### Exercise on films with (11-20) faces: ionisation energy, minimum direct gap and electron affinity

The table below lists the ionisation energy, minimum direct gap and electron affinity of 15 films with (11-20) faces, all calculated with r2SCAN in GPAW. The structures used here were not relaxed with the same method: they had been relaxed with PBEsol beforehand.

<table>
<tr><th>crystal</th><th>crystal structure</th><th>film</th><th>ionisation energy (eV)</th><th>minimum direct gap (eV)</th><th>electron affinity (eV)</th></tr>
<tr><td>Si2Ge5C(11-20)</td><td>P3m1</td><td>9.4 Å</td><td>4.962</td><td>0.55</td><td>4.528</td></tr>
<tr><td>SiGe2C(11-20)</td><td>P3m1</td><td>7.1 Å</td><td>4.586</td><td>0.31</td><td>4.280</td></tr>
<tr><td>Na3YCl6(11-20)</td><td>R-3</td><td>14.1 Å</td><td>7.345</td><td>5.15</td><td>2.198</td></tr>
<tr><td>GaInP2(11-20)</td><td>R3m</td><td>8.0 Å</td><td>5.559</td><td>2.01</td><td>3.966</td></tr>
<tr><td>GaInTe2(11-20)</td><td>R-3m</td><td>4.2 Å</td><td>5.360</td><td>0.60</td><td>4.763</td></tr>
<tr><td>Si5Sn(11-20)</td><td>P3m1</td><td>4.0 Å, H-capped</td><td>5.217</td><td>2.32</td><td>2.899</td></tr>
<tr><td>ZnCd2Te2Se(11-20)</td><td>P3m1</td><td>8.8 Å</td><td>5.615</td><td>1.86</td><td>3.759</td></tr>
<tr><td>Li2In2TeS3(11-20)</td><td>–</td><td>8 Å, Te at the surface</td><td>6.096</td><td>2.33</td><td>3.803</td></tr>
<tr><td>Al2AsP(11-20)</td><td>R3m</td><td>7.9 Å</td><td>5.844</td><td>1.88</td><td>4.295</td></tr>
<tr><td>PtTeSe(11-20)</td><td>P3m1</td><td>3.9 Å</td><td>4.488</td><td>0.96</td><td>4.002</td></tr>
<tr><td>Ga3AsP2(11-20)</td><td>P3m1</td><td>3.9 Å</td><td>5.719</td><td>2.31</td><td>3.663</td></tr>
<tr><td>AlGaAsN(11-20)</td><td>P3m1</td><td>5.4 Å</td><td>5.291</td><td>1.15</td><td>4.453</td></tr>
<tr><td>AlGaInP3(11-20)</td><td>P3m1</td><td>4.0 Å</td><td>5.942</td><td>2.38</td><td>3.666</td></tr>
<tr><td>Al2TeC(11-20)</td><td>R3m</td><td>7.2 Å</td><td>4.803</td><td>1.20</td><td>3.703</td></tr>
<tr><td>AlP(11-20)</td><td>wurtzite</td><td>9.7 Å</td><td>6.075</td><td>2.25</td><td>3.844</td></tr>
</table>

Of the crystals in the table, Na3YCl6(11-20) has the highest ionisation energy, 7.345 eV, and PtTeSe(11-20) has the lowest, 4.488 eV. In most cases, the crystal with the higher ionisation energy also has the larger minimum direct gap. The tendency does not hold for ZnCd2Te2Se(11-20) and Si5Sn(11-20). The ionisation energy of ZnCd2Te2Se(11-20) is higher, 5.615 eV against 5.217 eV, but its minimum direct gap, 1.86 eV, is smaller than that of Si5Sn(11-20), 2.32 eV.